The table below lists the maximum atomic spin moment and gap between filled and empty levels of 11 point defects in crystals that contain indium, all calculated with HSE06 in VASP. The crystal structures had been relaxed with PBEsol before these calculations.

| crystal | crystal structure | defect | max. spin moment of an atom (μB) | gap between filled and empty levels (eV) |
|---|---|---|---|---|
| AlGa4InN6 | P3m1 | 8.33% Fe | 4.03 | 2.3 |
| InCuO2 | P6_3/mmc | Pd-doped, cell of 32 atoms | 0.67 | 1.3 |
| InSb | zinc blende | 25% Gd | 6.92 | 1.1 |
| Al4InSb5 | R3m | Ti-doped, cell of 30 atoms | 0.92 | 0.8 |
| ScAlIn2O6 | R3 | 25% Ge | 0.36 | 0.6 |
| AlGaInN3 | P3m1 | In vacancy (site 2 of 2), cell of 35 atoms | 0.55 | 0.6 |
| GaInSe2 | – | 25% Cd, sheet | 0.14 | 0.5 |
| Ga2InN3 | P3m1 | N interstitial, cell of 25 atoms | 0.43 | 0.2 |
| ZnIn2Se4 | I-4 | Sn-doped, −1% biaxial strain in the (001) plane, cell of 35 atoms | 0.12 | 0.1 |
| AlGa4InP6 | Cm | Ga-on-P antisite (site 2 of 6), cell of 24 atoms | 0.00 | 0.0 |
| GaInP2 | P3m1 | P vacancy (next to 3 Ga and 1 In), cell of 35 atoms | 0.06 | 0.0 |

Crystals with a larger gap between filled and empty levels mostly have a larger maximum atomic spin moment as well. Not every pair fits. AlGa4InN6 with 8.33% Fe has a gap between filled and empty levels of 2.3 eV and InSb with 25% Gd one of 1.1 eV, so the gap between filled and empty levels of AlGa4InN6 with 8.33% Fe is larger, but the maximum atomic spin moment of AlGa4InN6 with 8.33% Fe is smaller: 4.03 μB, compared with 6.92 μB for InSb with 25% Gd.